**Computed band gap, mean nearest-neighbour distance and density for a set of crystals that contain arsenic**

The band gap, mean nearest-neighbour distance and density given below for 8 crystals that contain arsenic were obtained from AM05 calculations performed with Quantum ESPRESSO. We note that the mean atomic mass follows from the composition and was not computed.

| crystal | band gap (eV) | mean nearest-neighbour distance (Å) | density (g/cm³) | mean atomic mass (u) |
|---|---|---|---|---|
| KZnAs (P-6m2) | 0.33 | 2.79 | 3.78 | 59.8 |
| Ga4SbAsP2 (P-42m) | 0.29 | 2.43 | 4.89 | 67.2 |
| GaInAs2 (P-4m2) | 0.00 | 2.52 | 5.44 | 83.6 |
| Ga4As3P (P-4m2) | 0.74 | 2.42 | 5.03 | 66.8 |
| In4As3P (P-4m2) | 0.00 | 2.61 | 5.37 | 89.4 |
| Al4As3P (P-4m2) | 1.31 | 2.43 | 3.39 | 45.5 |
| LiZnAs (half-Heusler) | 0.68 | 2.55 | 4.80 | 49.1 |
| AlGaIn2AsP3 (Amm2) | 0.70 | 2.44 | 4.38 | 61.8 |

The values of density span the interval between 3.39 g/cm³, for Al4As3P, and 5.44 g/cm³, for GaInAs2. The density and the mean atomic mass are positively correlated in this set, in that a higher density usually goes together with a higher mean atomic mass. The trend does not hold for GaInAs2 and In4As3P. The density is higher for GaInAs2 (5.44 g/cm³) than for In4As3P (5.37 g/cm³), but the mean atomic mass of GaInAs2, 83.6 u, is lower than the 89.4 u of In4As3P. A mean density of 5.06 g/cm³ is found for the 3 crystals that contain indium, and a mean of 4.38 g/cm³ for all others.